We calculated the effective hole mass and shear modulus of 6 crystals of space group C222 that contain phosphorus with PBEsol, using VASP, and the results are listed below. We list the mean atomic mass for reference. It is obtained from the formula alone.

| crystal | hole mass (mₑ) | mean atomic mass (u) | shear modulus (GPa) |
|---|---|---|---|
| Al2Ga4P3N3 | 0.494 | 39 | 69.0 |
| Al4GaInP6 | 0.294 | 40 | 44.1 |
| B6SbAsP4 | 0.268 | 32 | 136.8 |
| Al6SbAs4P | 0.247 | 51 | 38.1 |
| AlGa2In3P6 | 0.193 | 58 | 39.6 |
| AlGaIn4As2P4 | 0.125 | 69 | 34.0 |

The shear modulus ranges from 34.0 GPa for AlGaIn4As2P4 up to 136.8 GPa for B6SbAsP4. On the whole, a higher shear modulus goes with a lower mean atomic mass in this table. Expect some exceptions. Compare AlGa2In3P6 with Al6SbAs4P: AlGa2In3P6 has a higher shear modulus (39.6 GPa versus 38.1 GPa), and still its mean atomic mass of 58 u is higher than the 51 u of Al6SbAs4P. The mean shear modulus is 39.2 GPa for the 3 crystals that contain indium and 81.3 GPa for all others.